We calculate the energy above the bulk and density of states near the Fermi level of 10 sheets that contain tin with PBE+D3(BJ), using VASP, and collect the values in the table below.

```
crystal	form	energy above the bulk (J/m²)	DOS within 0.2 eV of the Fermi level (states/eV per atom)
SiSnTe2S2	2 layers	0.412	0.364
Zn2Sn2Te3Se3	2 layers	0.358	0.346
HfSnSe4	3 layers	0.397	0.229
VSn2S6	single layer	0.375	0.359
CuSn3O4	3 layers	0.471	0.213
TaSn2Se3S3	2 layers	0.395	0.210
Sn2TeSe2S	single layer	0.366	0.242
NbSn2Se2S4	single layer	0.359	0.213
TiSnSe4	4 layers	0.453	0.274
Zr2HfSnTe8	2 layers	0.506	0.329
```

In this table, the energy above the bulk does not follow the density of states near the Fermi level in any clear way. Zr2HfSnTe8 has the highest energy above the bulk in the table, 0.506 J/m², and Zn2Sn2Te3Se3 has the lowest, 0.358 J/m².